Calculated maximum lasting d-shell moment and quasiparticle mass enhancement for crystals that contain boron

This table holds the calculated maximum lasting d-shell moment and quasiparticle mass enhancement of 16 crystals that contain boron. The calculations were done in w2dynamics at the PBEsol+DMFT level. The crystal structures had been relaxed with r2SCAN before these calculations. The DMFT results are for the paramagnetic state at 600 K.

```
crystal  structure  max. lasting moment of a d shell (μB)  mass enhancement
NbB           Cmcm                                   0.00              1.07
ZrCoBC      P4/nmm                                   0.13              1.32
TiB2        P6/mmm                                   0.06              1.09
Co2B          Pnma                                   0.40              1.61
TaV3B4        Imm2                                   0.07              1.16
CrB2        P6/mmm                                   1.07              2.64
TaNbB2      P4/mmm                                   0.04              1.02
VB2         P6/mmm                                   0.13              1.19
MoB3          R-3m                                   0.00              1.04
CrB       I4_1/amd                                   0.17              1.24
Cr2B        I4/mcm                                   0.21              1.24
NbB2      I4_1/amd                                   0.07              1.06
Ta3NbB4      Pm-3m                                   0.07              1.01
Mn2B        I4/mcm                                   0.34              1.46
CrB3          R-3m                                   0.09              1.16
VWB2          Amm2                                   0.11              1.12
```

If you take only the 4 crystals that contain chromium, the mean maximum lasting d-shell moment is 0.39 μB, compared with 0.12 μB for the rest. In most cases, the crystal with the larger quasiparticle mass enhancement also has the larger maximum lasting d-shell moment. An exception: NbB has a quasiparticle mass enhancement of 1.07 and Ta3NbB4 one of 1.01, so the quasiparticle mass enhancement of NbB is larger. Even so, the maximum lasting d-shell moment of NbB (0.00 μB) is smaller than that of Ta3NbB4 (0.07 μB).